## Table of density and mean nearest-neighbour distance for crystals with the rock-salt structure that contain chlorine

This entry holds the density and mean nearest-neighbour distance of 6 crystals with the rock-salt structure that contain chlorine, as calculated with PET-OMat-S+D3(BJ) in UPET 0.3.1. The mean atomic mass needs no calculation, since it follows from the formula of each crystal.

| crystal | density (g/cm³) | mean nearest-neighbour distance (Å) | mean atomic mass (u) |
|---|---|---|---|
| KCl | 2.02 | 3.1315 | 37 |
| LiCl | 2.22 | 2.5134 | 21 |
| NaCl | 2.24 | 2.7889 | 29 |
| RbCl | 2.81 | 3.2944 | 60 |
| CsCl | 3.29 | 3.4887 | 84 |
| AgCl | 5.71 | 2.7520 | 72 |

Crystals with a higher mean atomic mass tend to have a larger mean nearest-neighbour distance as well, though not in every case. AgCl and KCl go against this tendency. AgCl has the higher mean atomic mass (72 u against 37 u), yet its mean nearest-neighbour distance is smaller (2.7520 Å against 3.1315 Å). For LiCl 2.5134 Å, NaCl 2.7889 Å, KCl 3.1315 Å, RbCl 3.2944 Å, CsCl 3.4887 Å, only one element changes, moving down a group, and the mean nearest-neighbour distance rises throughout.